# Calculated values of change in volume per atom and distance to the site's neighbours for point defects in crystals that contain aluminium

Calculations with PET-OMat-S in UPET gave the change in volume per atom and distance to the site's neighbours of 10 point defects in crystals that contain aluminium, which are listed in the table.

| crystal | crystal structure | defect | change in volume (%) | mean distance to neighbours (Å) |
|---|---|---|---|---|
| Al4AsP3 | Pm | 6.25% Zn | 0.0 | 2.416 |
| Al2Pt | antifluorite | Ga-doped, cell of 24 atoms | 0.0 | 2.600 |
| Al5Mo | R-3c | Ge-doped, cell of 36 atoms | 0.2 | 2.813 |
| Al2CoAg | P4/mmm | 6.25% Ge, −2.4% biaxial strain in the (001) plane | 0.9 | 2.443 |
| Al2CS | R3m | P-doped, cell of 64 atoms | 1.6 | 2.338 |
| Al2GaN3 | P3m1 | C-doped, cell of 24 atoms | 1.7 | 1.952 |
| NbAl3 | I4/mmm | 6.67% In | 2.1 | 2.903 |
| AlCo | NiAs type | 12.5% In | 4.1 | 2.684 |
| Al3Cu3Ag | R3m | 16.7% Sn | 7.1 | 3.168 |
| Al2O3 | R-3 | Ce-doped, cell of 40 atoms | 7.9 | 2.246 |

In this set, the distance to the site's neighbours did not follow the change in volume per atom in any clear way. Al3Cu3Ag with 16.7% Sn had the largest distance to the site's neighbours, at 3.168 Å, and C-doped Al2GaN3 the smallest, at 1.952 Å.